## Table of elastic constant C12, elastic constant C44 and elastic constant C13 for crystals of three elements

For 8 crystals of three elements, the elastic constant C12, elastic constant C44 and elastic constant C13 were calculated with LDA, using VASP 6.6.1, and are given in the following table. Unlike the other columns, the mean atomic mass is obtained from the formula and not from calculation.

| crystal | structure | C12 (GPa) | C44 (GPa) | C13 (GPa) | mean atomic mass (u) |
|---|---|---|---|---|---|
| Zn2CdTe3 | P3m1 | 36 | 18 | 32.9 | 104 |
| Zn2CdSe3 | P3m1 | 47 | 21 | 43.7 | 80 |
| Zn2CdS3 | P3m1 | 56 | 24 | 52.5 | 57 |
| MgCdS2 | P3m1 | 56 | 16 | 48.1 | 50 |
| Sr2CaF6 | P-3m1 | 68 | 43 | 68.8 | 37 |
| GePb2C | P-4m2 | 79 | 26 | 54.1 | 125 |
| LiBiF4 | R-3m | 79 | 32 | 42.9 | 49 |
| Si2GeC | P-4m2 | 137 | 94 | 98.0 | 35 |

The elastic constant C13 and the elastic constant C44 tend to rise together across the table. Of Zn2CdS3 and LiBiF4, it is Zn2CdS3 that has the higher elastic constant C13 (52.5 GPa, against 42.9 GPa for LiBiF4). Its elastic constant C44, however, is lower: 24 GPa against 32 GPa. The series Zn2CdS3 52.5 GPa, Zn2CdSe3 43.7 GPa, Zn2CdTe3 32.9 GPa differs in one element only, taken from successive periods of the same group. The elastic constant C13 decreases monotonically along it.